The table holds 12 single layers. It lists their electron affinity and minimum direct gap. VASP was used to compute these with PBEsol. The geometry of each crystal was first relaxed with PBE+D3(BJ).

| crystal | electron affinity (eV) | minimum direct gap (eV) |
|---|---|---|
| SnO2 | 5.795 | 3.191 |
| TiPbBr6 | 5.313 | 1.467 |
| ZrHf2S6 | 5.278 | 1.172 |
| ZrV2H2O6 | 5.085 | 2.803 |
| InS | 4.555 | 1.954 |
| BiSbTe2Se | 4.449 | 0.990 |
| P | 4.234 | 0.699 |
| MoS2 | 4.140 | 1.791 |
| GeP | 4.011 | 1.710 |
| CdI2 | 3.927 | 2.604 |
| GaSe | 3.905 | 2.078 |
| WS2 | 3.774 | 1.924 |

Of all crystals here, SnO2 has the largest minimum direct gap. Its value is 3.191 eV. The smallest minimum direct gap is that of P, at 0.699 eV. No clear link between the minimum direct gap and the electron affinity appears in this table.